The table lists 6 crystals of space group C2/m with their lattice parameter a and density, calculated with rVV10 in Quantum ESPRESSO. The mean atomic mass needs no calculation beyond the formula itself.

```
crystal        a (Å)  mean atomic mass (u)  density (g/cm³)
SiP          15.7123                 29.53              2.3
Nb2O5        13.0623                 37.97              4.4
GeP          15.4938                 51.80              3.9
Hg3Sb2S2Cl8  13.1288                 79.53              4.9
Hg3Bi2S2Cl8  13.2084                 91.16              5.5
PbP          16.2926                119.09              7.1
```

Of all entries, PbP has the highest density (7.1 g/cm³) and SiP has the lowest (2.3 g/cm³). Crystals with a higher density mostly have a higher mean atomic mass as well. Nb2O5 and GeP go against this tendency: Nb2O5 has the higher density (4.4 g/cm³ against 3.9 g/cm³), yet its mean atomic mass, 37.97 u, is lower than that of GeP, 51.80 u. The volume per atom of GeP is 22.030 Å³, compared with 14.408 Å³ for Nb2O5. This explains why GeP is less dense despite its heavier atoms, because density equals mean atomic mass divided by volume per atom.